### Computed minimum direct gap, formation energy, mean nearest-neighbour distance and effective electron mass of crystals that contain boron

For 7 crystals that contain boron, the table gives the minimum direct gap, formation energy, mean nearest-neighbour distance and effective electron mass. These values come from calculations with r2SCAN, carried out in VASP.

```
crystal	minimum direct gap (eV)	formation energy (eV/atom)	mean nearest-neighbour distance (Å)	electron mass (mₑ)
CuBO2 (P2_1/c)	1.9	-1.691	1.49	1.2
GaB4N5 (R3m)	3.4	-0.924	1.57	0.5
ScAl2B5N8 (Cm)	3.2	-1.024	1.66	0.5
Ga2B3P2N3 (Cm)	2.3	-0.411	1.72	0.4
B2CS (I-42d)	1.6	-0.262	1.73	0.4
Ga5BN6 (R3)	2.8	-0.657	1.79	0.2
B6Sb (R-3m)	2.6	0.005	1.82	0.2
```

Of all the crystals listed, B6Sb has the highest formation energy (0.005 eV/atom) and CuBO2 the lowest (-1.691 eV/atom). If we compare the formation energy with the mean nearest-neighbour distance, we find that the two rise together for the most part. The tendency does not always hold. For GaB4N5 the formation energy is -0.924 eV/atom, for ScAl2B5N8 it is -1.024 eV/atom. The mean nearest-neighbour distance of GaB4N5 is 1.57 Å, which is smaller than the 1.66 Å of ScAl2B5N8.